Listed here are 15 crystals that contain silicon with their Fermi velocity and volume per atom. All values were calculated with SCAN in VASP.

| crystal | structure | mean Fermi velocity (×10⁵ m/s) | volume per atom (Å³) |
|---|---|---|---|
| SiSn | R-3m | 4.6 | 26.8 |
| SiSn | I-4m2 | 13.0 | 21.5 |
| ZrSi | rock salt | 4.7 | 19.6 |
| ZrTaSi2 | R-3m | 4.5 | 18.0 |
| ZrMoSi2 | R-3m | 3.6 | 17.2 |
| HfTiSi2 | Pmmm | 5.0 | 15.9 |
| HfMoSi2 | Pmm2 | 6.0 | 15.8 |
| SiTeH2 | P4/mmm | 9.1 | 15.4 |
| Si3C | R3m | 6.6 | 14.6 |
| TiSi | Cmmm | 4.4 | 14.6 |
| EuSiN2 | P3m1 | 1.3 | 13.5 |
| VMoSi2 | Pmmm | 5.1 | 13.4 |
| NbSiC2 | P3m1 | 3.0 | 12.3 |
| TaSiC2 | P3m1 | 3.4 | 12.2 |
| Ni2SiGe | Heusler | 6.7 | 11.6 |

The volume per atom ranges from 11.6 Å³ for Ni2SiGe to 26.8 Å³ for SiSn (R-3m). In this set of crystals, the Fermi velocity does not follow the volume per atom in any clear way. The 3 crystals that contain carbon have a mean volume per atom of 13.0 Å³, while the others average 16.9 Å³.